Below are calculated values of the band gaps for 10 crystals that contain oxygen. The method is r2SCAN, and the program is VASP. All structures had first been relaxed with PBE. Unlike the other columns, the mean atomic mass comes from the formula alone.

| crystal | mean atomic mass (u) | band gap (eV) |
|---|---|---|
| FeNiO2 (R-3m) | 36.6 | 0.0 |
| NbWO5 (I4mm) | 51.0 | 0.0 |
| Cr2MoO9 (P4/mmm) | 28.7 | 0.0 |
| CaLaTa2O6 (Fm-3m) | 63.7 | 0.0 |
| HfTi2VO8 (Pmmm) | 37.8 | 0.2 |
| Ba2HgB2O6 (R-3m) | 53.9 | 1.9 |
| PbTiO3 (Amm2) | 60.6 | 2.5 |
| Ba3HfSn2O9 (P-3m1) | 64.8 | 3.0 |
| Ba2LaNbO6 (Fm-3m) | 60.2 | 3.5 |
| SrCO3 (Pnma) | 29.5 | 5.0 |

The band gap averages 2.8 eV over the 3 crystals that contain barium. Over the rest it averages 1.1 eV. No clear link between the band gap and the mean atomic mass can be seen here.